For 9 crystals of the Cu3Au type, the maximum zone-centre phonon frequency without LO shift and volume per atom were calculated with SevenNet-0 in SevenNet 0.13.0 and are given in the table.

| crystal | max. phonon at Γ, no LO shift (cm⁻¹) | volume per atom (Å³) |
|---|---|---|
| TaHg3 | 122 | 20.8 |
| TaRu3 | 144 | 14.9 |
| GaPt3 | 145 | 15.4 |
| Ni3Sb | 196 | 12.9 |
| Al3Mo | 199 | 15.3 |
| Cu3Pt | 215 | 12.9 |
| Co3W | 223 | 11.7 |
| TiCo3 | 246 | 11.7 |
| Ni3Si | 280 | 10.7 |

The volume per atom ranges from 10.7 Å³ for Ni3Si to 20.8 Å³ for TaHg3. The maximum zone-centre phonon frequency without LO shift tends to fall as the volume per atom rises across the table. GaPt3 and TaRu3 are one exception to this tendency: GaPt3 has the larger volume per atom (15.4 Å³ against 14.9 Å³), yet its maximum zone-centre phonon frequency without LO shift is higher (145 cm⁻¹ against 144 cm⁻¹).